**Exercise on films that contain tantalum: work function and surface energy**

For this exercise we calculated the work function and surface energy of 19 films that contain tantalum with PBEsol, using SIESTA 5.4.2, and collected the results in the table.

```json
[
  {"crystal": "Ta5MoC6(100)", "crystal structure": "C2/m", "film": "9.4 Å", "work function (eV)": 4.117, "surface energy (J/m²)": 3.6},
  {"crystal": "TaWMo(110)", "crystal structure": "I4mm", "film": "6.7 Å", "work function (eV)": 4.506, "surface energy (J/m²)": 3.5},
  {"crystal": "TaVN2(11-20)", "crystal structure": "P-6m2", "film": "7.1 Å", "work function (eV)": 3.817, "surface energy (J/m²)": 3.5},
  {"crystal": "TaMoC2(11-20)", "crystal structure": "P-6m2", "film": "8.9 Å", "work function (eV)": 3.798, "surface energy (J/m²)": 3.5},
  {"crystal": "Ta3CN2(010)", "crystal structure": "Cm", "film": "8.9 Å", "work function (eV)": 4.127, "surface energy (J/m²)": 3.4},
  {"crystal": "LiTaO3(010)", "crystal structure": "Cmcm", "film": "3.8 Å", "work function (eV)": 5.337, "surface energy (J/m²)": 3.3},
  {"crystal": "Ta2WMo2(010)", "crystal structure": "Fmmm", "film": "4.6 Å", "work function (eV)": 4.307, "surface energy (J/m²)": 3.2},
  {"crystal": "TaMoCN(11-20)", "crystal structure": "P3m1", "film": "8.7 Å", "work function (eV)": 3.678, "surface energy (J/m²)": 3.0},
  {"crystal": "Ta3As2P(010)", "crystal structure": "Imm2", "film": "10.2 Å", "work function (eV)": 4.512, "surface energy (J/m²)": 2.9},
  {"crystal": "TiTaAl2Ru4(11-20)", "crystal structure": "R-3m", "film": "10.7 Å", "work function (eV)": 4.446, "surface energy (J/m²)": 2.9},
  {"crystal": "TaMoN2(10-10)", "crystal structure": "P-3m1", "film": "7.5 Å", "work function (eV)": 4.262, "surface energy (J/m²)": 2.5},
  {"crystal": "TaCu(11-20)", "crystal structure": "R-3m", "film": "9.7 Å", "work function (eV)": 3.571, "surface energy (J/m²)": 2.4},
  {"crystal": "TiTaSi4(010)", "crystal structure": "Amm2", "film": "7.1 Å", "work function (eV)": 4.479, "surface energy (J/m²)": 2.1},
  {"crystal": "TaSb2(001)", "crystal structure": "C2/m", "film": "7.1 Å", "work function (eV)": 4.599, "surface energy (J/m²)": 1.9},
  {"crystal": "TaC(001)", "crystal structure": "rock salt", "film": "6.7 Å", "work function (eV)": 3.453, "surface energy (J/m²)": 1.9},
  {"crystal": "ZrTaCN(110)", "crystal structure": "P4/mmm", "film": "6.7 Å", "work function (eV)": 2.771, "surface energy (J/m²)": 1.8},
  {"crystal": "TaWN2(11-20)", "crystal structure": "P3m1", "film": "7.6 Å", "work function (eV)": 3.541, "surface energy (J/m²)": 1.6},
  {"crystal": "TaSnS2(11-20)", "crystal structure": "P6_3/mmc", "film": "4.9 Å", "work function (eV)": 4.412, "surface energy (J/m²)": 1.3},
  {"crystal": "TaHgS2(11-20)", "crystal structure": "R-3m", "film": "8.3 Å", "work function (eV)": 4.562, "surface energy (J/m²)": 0.7}
]
```

In this table the work function and the surface energy show no clear relation to each other. With a work function of 4.512 eV and 4.562 eV, Ta3As2P(010) and TaHgS2(11-20) are almost alike in this respect. Their surface energy is not: 2.9 J/m² against 0.7 J/m². The work function is largest for LiTaO3(010), at 5.337 eV, and smallest for ZrTaCN(110), at 2.771 eV.